Crystals with the fluorite structure that contain hydrogen: lattice parameter a, density of states near the Fermi level and minimum optical phonon frequency

Below are 7 crystals with the fluorite structure that contain hydrogen. For each one, the table gives lattice parameter a, density of states near the Fermi level and minimum optical phonon frequency. The values come from PBE calculations in VASP.

```
crystal   a (Å)  DOS within 0.2 eV of the Fermi level (states/eV per atom)  min. optical phonon at Γ (cm⁻¹)
LaH2     5.6553                                                      0.326                            800.0
NbH2     4.5560                                                      0.336                           1071.3
HfH2     4.7192                                                      0.411                           1064.3
ZrH2     4.8077                                                      0.469                           1036.6
VH2      4.2107                                                      0.484                           1147.0
TiH2     4.4224                                                      0.585                           1108.4
ErH2     5.2296                                                      2.355                            858.5
```

In this table, lattice parameter a and minimum optical phonon frequency give opposite orders of crystals, without exception.